# Maximum zone-centre phonon frequency without LO shift, minimum direct gap and elastic constant C11 computed for a set of crystals of space group I4/mmm

The table lists the maximum zone-centre phonon frequency without LO shift, minimum direct gap and elastic constant C11 of 9 crystals of space group I4/mmm, calculated with PBEsol in VASP.

| crystal | max. phonon at Γ, no LO shift (cm⁻¹) | minimum direct gap (eV) | C11 (GPa) |
|---|---|---|---|
| Pb5Se3S2 | 190.8 | 0.16 | 95.8 |
| BaCu2Se2 | 184.0 | 0.27 | 121.7 |
| K5Sr2As3 | 155.8 | 0.27 | 37.4 |
| Li2As2C | 1046.9 | 0.66 | 35.0 |
| Y2InN3 | 561.0 | 0.70 | 318.6 |
| Sc2AlInN4 | 556.9 | 0.82 | 364.9 |
| Sr2ZnP2 | 414.2 | 0.89 | 78.7 |
| Rb2Li2Br2O | 422.7 | 2.10 | 36.1 |
| SrCa2F6 | 405.8 | 7.12 | 129.8 |

Of all entries, the elastic constant C11 of Sc2AlInN4 was highest (364.9 GPa), and that of Li2As2C was lowest (35.0 GPa). No clear relation between minimum direct gap and elastic constant C11 was seen in this table.